Distance to the site's neighbours and change in volume per atom of point defects in crystals that contain titanium

The table below gives distance to the site's neighbours and change in volume per atom for 8 point defects in crystals that contain titanium, all calculated with PET-MAD-S 1.6 using UPET 0.3.1.

```
crystal,crystal structure,defect,mean distance to neighbours (Å),change in volume (%)
TiAl,P4/mmm,6.25% B,2.746,-2.2
Ti5Al2C3,R-3m,11.1% N,2.121,-0.7
Zr3TiN4,P4/mmm,"Hf-doped, +0.75% biaxial strain in the (001) plane, cell of 32 atoms",2.260,-0.1
Ti2SiGe,Pmmm,12.5% Ga,2.809,0.3
Hf5TiN6,P4/mmm,10% Zr,2.271,0.4
TiNbC2,R-3m,"Hf-doped, cell of 28 atoms",2.262,0.7
KTiPBr2,P-6m2,"Se-doped, cell of 35 atoms",2.540,0.8
Ti4WC5,R-3m,6.67% P,2.339,2.9
```

In this set, change in volume per atom and distance to the site's neighbours do not seem to be related in any clear way. For the crystals that contain carbon, 3 in all, the distance to the site's neighbours averages 2.241 Å. For the remaining ones it averages 2.525 Å.